**Table: density and volume per atom of crystals of space group P4mm**

Values of density and volume per atom were calculated for 12 crystals of space group P4mm using PBE in the unnamed code and are tabulated here. Mean atomic masses are taken from the chemical formulas, not from the calculations.

```
crystal   mean atomic mass (u)  density (g/cm³)  volume per atom (Å³)
MgSi3N                   24.51              2.8                  14.3
Ca4B3                    27.53              2.0                  22.9
CrSiS                    37.38              4.5                  13.7
VCuSi3                   39.75              4.2                  15.8
Al2As                    42.96              3.6                  19.8
BaTiO3                   46.64              5.8                  13.3
Ge4N                     60.91              5.7                  17.9
LuScN2                   61.98              6.5                  15.9
Mn2Te3S                  87.46              5.3                  27.4
InCd3O                   93.61              5.2                  29.6
Sn2Sb3Te                121.72              6.8                  29.6
HfW2Te2                 160.27             11.2                  23.8
```

The density ranges from 2.0 g/cm³ for Ca4B3 to 11.2 g/cm³ for HfW2Te2. As a rule, the mean atomic mass rises as the density rises, although individual crystals deviate. One exception is BaTiO3 compared with InCd3O. Its density of 5.8 g/cm³ exceeds the 5.2 g/cm³ of InCd3O, while its mean atomic mass of 46.64 u is lower than the 93.61 u of InCd3O. With a volume per atom of 29.6 Å³, the atoms of InCd3O occupy more space than those of BaTiO3, which need 13.3 Å³. This outweighs their larger mass and makes InCd3O the less dense crystal. The 3 crystals that contain tellurium have a mean density of 7.8 g/cm³, against 4.5 g/cm³ for the others.